## Crystals that contain oxygen: effective electron mass and minimum direct gap

This table lists the effective electron mass and minimum direct gap of 9 crystals that contain oxygen. The values were calculated with WC in FLEUR MaX-R8.1. The structures used here come from an earlier relaxation with PBE. The mean atomic mass column was not calculated. It comes from the formula of each crystal.

```
crystal           structure  electron mass (mₑ)  minimum direct gap (eV)  mean atomic mass (u)
ScBiO3                  R3c                 0.7                      3.2                    60
SiPbO3     cubic perovskite                 0.3                      3.2                    57
BaCaYTaO6             F-43m                 0.6                      3.4                    54
La2BeSnO6               R-3                 0.7                      3.8                    50
AlIn3O6                  R3                 0.2                      1.6                    47
BaSrTi2O6             Fm-3m                 0.6                      1.7                    42
ScInO3                  R3c                 0.4                      2.7                    42
LiInO2                P-6m2                 0.1                      0.7                    38
TiGeO3     cubic perovskite                 0.3                      2.1                    34
```

Most crystals with a larger effective electron mass also show a larger minimum direct gap. This does not have to hold for every pair. The trend does not hold for BaSrTi2O6 and SiPbO3. BaSrTi2O6 has an effective electron mass of 0.6 mₑ, while SiPbO3 has 0.3 mₑ. However, BaSrTi2O6 has a minimum direct gap of 1.7 eV, which is smaller than the 3.2 eV of SiPbO3. The table spans values of the minimum direct gap from 0.7 eV to 3.8 eV. The top value is found for La2BeSnO6. The bottom value is found for LiInO2. I split the table into two groups. The 3 crystals that contain indium have a mean minimum direct gap of 1.7 eV. For the rest, the mean is 2.9 eV.